**Crystals of space group P4/mmm that contain oxygen and their calculated lattice parameter a, effective electron mass, formation energy and minimum optical phonon frequency**

For 6 crystals of space group P4/mmm that contain oxygen, we calculated the lattice parameter a, effective electron mass, formation energy and minimum optical phonon frequency with r2SCAN+D3(BJ)-ATM, using the unnamed plane-wave code. The results are collected in the table below.

```
crystal    a (Å)  electron mass (mₑ)  formation energy (eV/atom)  min. optical phonon at Γ (cm⁻¹)
Ba2AlSbO6  3.981                 0.3                      −2.701                           116.48
LaAl2BiO6  3.766                 0.4                      −2.952                          −128.24
LaYAl2O6   3.728                 0.5                      −3.615                           −61.62
LaLuAl2O6  3.715                 0.5                      −3.550                           −95.70
LaScAl2O6  3.695                 0.8                      −3.418                          −246.97
KLaHf2O6   4.083                 1.1                      −3.580                           −49.37
```

In general, the formation energy is lower where the effective electron mass is larger, with some exceptions. Compared with LaYAl2O6, LaScAl2O6 has a larger effective electron mass (0.8 mₑ versus 0.5 mₑ) but a formation energy that is higher (−3.418 eV/atom versus −3.615 eV/atom), contrary to the general tendency. The values of the formation energy span a range between LaYAl2O6, at −3.615 eV/atom, and Ba2AlSbO6, at −2.701 eV/atom. In the phonon table, a negative frequency denotes an imaginary mode, which indicates that the structure is not stable in this form.